### Crystals that contain iron and their density of states near the Fermi level, formation energy and net spin moment per atom

VASP 6.6.1 calculations with PBEsol supplied the density of states near the Fermi level, formation energy and net spin moment per atom of the 15 crystals that contain iron tabulated below.

| crystal | structure | DOS within 0.2 eV of the Fermi level (states/eV per atom) | formation energy (eV/atom) | net moment per atom (μB) |
|---|---|---|---|---|
| LiFeSO | P4/nmm | 0.8 | -0.71 | 1.064 |
| FeNi2Pd | Pmm2 | 0.8 | -0.05 | 1.153 |
| Fe2BiAsO6 | R3 | 0.4 | -1.21 | 0.600 |
| MgFePb2O4 | Pmmm | 0.4 | -1.29 | 0.368 |
| Fe4Ni3Pt | P4/mmm | 0.7 | -0.09 | 1.587 |
| FePb2TeSe2 | P3m1 | 0.9 | -0.18 | 0.631 |
| LuFe2 | cubic Laves | 0.9 | -0.18 | 0.945 |
| Fe3Pt5 | Pm | 0.9 | -0.10 | 1.250 |
| Fe3Co3PtW | P-4m2 | 1.0 | -0.02 | 1.140 |
| FeRu | CsCl type | 1.3 | 0.21 | 1.403 |
| GdFe5 | P6/mmm | 0.9 | 0.00 | 2.648 |
| FePt3B4 | Pm | 0.4 | -0.07 | 0.089 |
| MnFeCo3Pd3 | P4mm | 1.0 | 0.01 | 1.498 |
| LaAl2FeO6 | P4/mmm | 0.1 | -2.48 | 0.500 |
| Fe2CoNi2 | I4/mmm | 1.1 | 0.00 | 1.498 |

In most cases, a crystal whose formation energy is higher also has a larger net spin moment per atom. Compared with LiFeSO, FePt3B4 has a higher formation energy, -0.07 eV/atom against -0.71 eV/atom. Even so, its net spin moment per atom of 0.089 μB is smaller than that of LiFeSO, 1.064 μB. The 4 crystals that contain oxygen have a mean net spin moment per atom of 0.633 μB. The others average 1.258 μB. GdFe5 shows the largest net spin moment per atom in the table (2.648 μB), while FePt3B4 shows the smallest (0.089 μB).